The following table gives calculated values of density of states near the Fermi level and Fermi velocity for 8 crystals of space group R3m. The calculations were carried out in GPAW 26.7.0 at the PBE level. The structures used here were not relaxed in the present calculations but had previously been relaxed with PBEsol. The mean atomic mass is included for comparison. It follows from the formula and is not an outcome of the calculations.

\begin{tabular}{lrrr}
\hline
crystal & mean atomic mass (u) & DOS within 0.2 eV of the Fermi level (states/eV per atom) & mean Fermi velocity (×10⁵ m/s) \\
\hline
ZnSnTeSe & 97.7 & 0.2 & 6.4 \\
ZrHfN2 & 74.4 & 0.3 & 6.3 \\
HgPbTeSe & 153.6 & 0.3 & 5.8 \\
HfTaN2 & 96.9 & 0.4 & 5.2 \\
InAuTe2 & 141.7 & 0.2 & 4.3 \\
GaSbAsP & 74.3 & 0.2 & 4.1 \\
MgRuP2 & 46.8 & 0.8 & 3.5 \\
NbCrSiC & 46.2 & 0.9 & 2.7 \\
\hline
\end{tabular}

On the whole, the Fermi velocity is higher where the mean atomic mass is higher, even if not every pair of crystals follows this pattern. An exception to the trend appears when InAuTe2 is compared with ZrHfN2. The mean atomic mass of InAuTe2, 141.7 u, is higher than that of ZrHfN2, 74.4 u, and still its Fermi velocity is lower, 4.3 ×10⁵ m/s against 6.3 ×10⁵ m/s. The same kind of deviation also occurs for HgPbTeSe relative to ZnSnTeSe, where a higher mean atomic mass (153.6 u versus 97.7 u) is accompanied by a Fermi velocity that is lower (5.8 ×10⁵ m/s versus 6.4 ×10⁵ m/s).